**Maximum atomic spin moment, degree of spin polarisation near the Fermi level and volume per atom computed for crystals of three elements**

Using VASP at the PBE level, we obtain the maximum atomic spin moment, degree of spin polarisation near the Fermi level and volume per atom for 7 crystals of three elements. The table below summarizes them.

| crystal | structure | max. spin moment of an atom (μB) | degree of spin polarisation (%) | volume per atom (Å³) |
|---|---|---|---|---|
| LiVS2 | P-3m1 | 1.813 | 96 | 15.8 |
| CoPd2Pt | Cm | 2.081 | 55 | 14.5 |
| FePtIr6 | P4/mmm | 2.551 | 21 | 14.3 |
| Mn6GaBi | P-6m2 | 1.922 | 3 | 13.6 |
| FeCuRe2 | Pmm2 | 1.673 | 6 | 13.4 |
| ZnCuO2 | P3m1 | 0.434 | 35 | 12.1 |
| CoNi3N | R3m | 0.413 | 20 | 10.7 |

The volume per atom spans a range from 10.7 Å³ for CoNi3N to 15.8 Å³ for LiVS2. The maximum atomic spin moment and the volume per atom largely move together: where the maximum atomic spin moment is larger, the volume per atom is usually larger too. FePtIr6 and LiVS2 depart from the trend. With a maximum atomic spin moment of 2.551 μB, FePtIr6 exceeds LiVS2 (1.813 μB), yet the volume per atom of FePtIr6, 14.3 Å³, is smaller than that of LiVS2, 15.8 Å³.